**Computed values for crystals that contain rhodium: mean nearest-neighbour distance, density and maximum zone-centre phonon frequency without LO shift**

We look at 7 crystals that contain rhodium in this table. The columns hold the mean nearest-neighbour distance, density and maximum zone-centre phonon frequency without LO shift. Every value was calculated with SevenNet using SevenNet-l3i5.

| crystal | structure | mean nearest-neighbour distance (Å) | density (g/cm³) | max. phonon at Γ, no LO shift (cm⁻¹) |
|---|---|---|---|---|
| Al3Cu3Rh2 | P-6m2 | 2.484 | 6.7 | 367.1 |
| Al4NiRh2Ir | Pmm2 | 2.564 | 8.7 | 366.9 |
| Al3Cu2Rh | Fmm2 | 2.476 | 6.1 | 361.4 |
| CoRhIr2 | C2/m | 2.650 | 16.6 | 242.3 |
| Co3Rh3W2 | Amm2 | 2.558 | 13.2 | 240.2 |
| Pt2Rh | CdI2 type | 2.751 | 17.7 | 176.1 |
| YRh | CsCl type | 2.981 | 7.8 | 124.7 |

Now compare maximum zone-centre phonon frequency without LO shift and mean nearest-neighbour distance. Crystals with a higher maximum zone-centre phonon frequency without LO shift mostly have a smaller mean nearest-neighbour distance. This is a tendency, not a strict rule. Not every pair follows the trend. For Al3Cu3Rh2 the maximum zone-centre phonon frequency without LO shift is 367.1 cm⁻¹ and the mean nearest-neighbour distance is 2.484 Å. For Al3Cu2Rh they are 361.4 cm⁻¹ and 2.476 Å. So Al3Cu3Rh2 has the higher maximum zone-centre phonon frequency without LO shift, but its mean nearest-neighbour distance is larger.

Which crystal has the highest maximum zone-centre phonon frequency without LO shift? It is Al3Cu3Rh2, at 367.1 cm⁻¹. The lowest belongs to YRh, at 124.7 cm⁻¹. The mean maximum zone-centre phonon frequency without LO shift is 365.1 cm⁻¹ for the 3 crystals that contain aluminium. It is 195.8 cm⁻¹ for the others in the table.